Band gaps of crystals that contain tin

Calculations with HSE06 in VASP 6.6.1 gave the band gaps of 15 crystals that contain tin, which are collected in the table. The crystal structures had been relaxed beforehand with a different method, r2SCAN. The column for mean atomic mass is obtained from the formula of each crystal and not from the calculations.

\begin{tabular}{lrrr}
\hline
crystal & structure & mean atomic mass (u) & band gap (eV) \\
\hline
Si3SnO8 & Immm & 28 & 5.7 \\
Si4SnC5 & P3m1 & 29 & 1.5 \\
Si2SnO6 & C2 & 30 & 5.3 \\
TiSnF6 & Fm-3m & 35 & 3.8 \\
Si5Sn & P3m1 & 43 & 0.6 \\
Zn2GeSn2O8 & C2/m & 44 & 3.3 \\
CsSnCl3 & cubic perovskite & 72 & 1.5 \\
SnS & Pnma & 75 & 1.4 \\
CdAg2SnSe2S2 & Aem2 & 84 & 0.0 \\
Sn3P2 & Pn-3m & 84 & 0.0 \\
Cu5AuSn2 & Pmm2 & 94 & 0.0 \\
MgSnPbSe3 & P3m1 & 98 & 0.5 \\
Zn2SnPbSb2As2 & Fmm2 & 106 & 0.0 \\
Ni2AuSn3 & P6\_3/mmc & 112 & 0.0 \\
AuSn & NiAs type & 158 & 0.0 \\
\hline
\end{tabular}

The mean band gap is 4.8 eV among the 3 crystals that contain oxygen and 0.8 eV among the remainder. The data indicate that a smaller band gap is usually found alongside a higher mean atomic mass. One departure from this concerns MgSnPbSe3 and CdAg2SnSe2S2. Although the mean atomic mass of MgSnPbSe3 is higher, at 98 u against 84 u, its band gap is larger, at 0.5 eV against 0.0 eV.